### Calculated values of formation energy, density of states near the Fermi level, lattice parameter a and Fermi velocity for crystals of space group P3m1 that contain carbon

Using SCAN in VASP 6.6.1, we calculated the formation energy, density of states near the Fermi level, lattice parameter a and Fermi velocity of 7 crystals of space group P3m1 that contain carbon, which the table below summarizes.

| crystal | formation energy (eV/atom) | DOS within 0.2 eV of the Fermi level (states/eV per atom) | a (Å) | mean Fermi velocity (×10⁵ m/s) |
|---|---|---|---|---|
| NbVC | -0.5250 | 0.41 | 3.013 | 2.619 |
| TaSiC2 | 0.0456 | 0.45 | 3.199 | 3.417 |
| NbVCN | -0.8493 | 0.50 | 2.931 | 3.582 |
| NbSiC2 | 0.0709 | 0.57 | 3.206 | 3.025 |
| TaNbC | -0.6147 | 0.25 | 3.112 | 4.027 |
| Ge3C | 0.5948 | 0.17 | 3.612 | 4.486 |
| ZrWC | -0.3570 | 0.35 | 3.129 | 2.182 |

Ge3C has the largest lattice parameter a in the table, and NbVCN has the smallest lattice parameter a. Crystals with a higher formation energy tend to have a larger lattice parameter a as well.

NbVC departs from this trend. Its formation energy is higher than that of TaNbC (-0.5250 eV/atom against -0.6147 eV/atom), yet its lattice parameter a is smaller (3.013 Å against 3.112 Å). Crystals that contain niobium, 4 in number, have a mean lattice parameter a of 3.066 Å, whereas the others have one of 3.313 Å.